# Table of crystals that contain cobalt with their maximum atomic spin moments

Calculations with PBEsol, run in GPAW, provide the maximum atomic spin moments of the 10 crystals that contain cobalt in the table below. We use crystal structures that PBE relaxed beforehand. The mean atomic mass in the table follows from the formula rather than from the calculations.

| crystal | structure | max. spin moment of an atom (μB) | mean atomic mass (u) |
|---|---|---|---|
| Co3Ni5B4 | Amm2 | 0.55 | 43 |
| Al5CoNiPt2Ru | Amm2 | 0.75 | 74 |
| LaCo2As2 | I4/mmm | 0.78 | 81 |
| InCoCu | P3m1 | 1.48 | 79 |
| CoAg | CsCl type | 1.74 | 83 |
| CoAg | Fdd2 | 1.77 | 83 |
| Mn3ZnGa2Co2N2 | Fmmm | 1.93 | 52 |
| CoAgRu2 | P6/mmm | 2.02 | 92 |
| Fe2CoNi | P-6m2 | 2.37 | 57 |
| CoF2 | rutile | 2.63 | 32 |

The maximum atomic spin moment ranges from 0.55 μB for Co3Ni5B4 to 2.63 μB for CoF2. We find no clear pattern between the mean atomic mass and the maximum atomic spin moment in these crystals.